### Calculated values of lattice parameter b and mean nearest-neighbour distance for crystals of space group Pbam

The table reports lattice parameter b and mean nearest-neighbour distance for 8 crystals of space group Pbam. These values were not measured but calculated, with PET-OMAD-S in UPET. It should be kept in mind that the mean atomic mass follows from the formula and is not a calculated result.

| crystal | b (Å) | mean atomic mass (u) | mean nearest-neighbour distance (Å) |
|---|---|---|---|
| Al4Bi2O9 | 8.155 | 45 | 1.858 |
| Sc2Pt3Si2 | 8.665 | 104 | 2.518 |
| Zn2SnO4 | 9.571 | 45 | 1.953 |
| Cd2PbO4 | 9.949 | 71 | 2.212 |
| Ba2PbO4 | 10.604 | 78 | 2.342 |
| V2O5 | 11.850 | 26 | 1.691 |
| Ta2O5 | 11.884 | 63 | 1.861 |
| Nb2O5 | 11.959 | 38 | 1.847 |

Values of the mean nearest-neighbour distance range from 1.691 Å for V2O5 to 2.518 Å for Sc2Pt3Si2. A broad positive relation between mean nearest-neighbour distance and mean atomic mass is seen: the crystals with a larger mean nearest-neighbour distance mostly show a higher mean atomic mass. An exception to this tendency is provided by Zn2SnO4 and Ta2O5: Zn2SnO4 has the larger mean nearest-neighbour distance of the two (1.953 Å against 1.861 Å), yet its mean atomic mass (45 u) is lower than that of Ta2O5 (63 u).